In this section we turn to 11 crystals of space group P4/nmm, whose density of states near the Fermi level, maximum zone-centre phonon frequency without LO shift and Young's modulus were calculated with PBEsol using GPAW 26.7.0 and are set out in the table below.

```
crystal,DOS within 0.2 eV of the Fermi level (states/eV per atom),"max. phonon at Γ, no LO shift (cm⁻¹)",Young's modulus (GPa)
NaTiAs,0.88,305.1,51.4
VRuN,0.78,605.9,452.0
CoAg,0.76,270.6,147.1
TaRuN,0.73,579.2,422.9
WSiAs,0.51,455.0,220.9
NbSiBi,0.28,366.2,216.1
InBi,0.28,120.4,47.7
WSiGe,0.16,406.3,403.0
CaMgSi,0.12,314.4,89.3
SrMgSi,0.10,299.0,79.4
CsCdSb,0.10,138.6,26.5
```

The highest maximum zone-centre phonon frequency without LO shift in the table belongs to VRuN and the lowest to InBi, the two values being 605.9 cm⁻¹ and 120.4 cm⁻¹. The Young's modulus and the maximum zone-centre phonon frequency without LO shift tend to go together: where the Young's modulus is higher, the maximum zone-centre phonon frequency without LO shift is mostly higher as well. The tendency does not hold everywhere. Compared with NaTiAs, CoAg has the higher Young's modulus (147.1 GPa against 51.4 GPa) but a maximum zone-centre phonon frequency without LO shift that is lower, 270.6 cm⁻¹ against 305.1 cm⁻¹.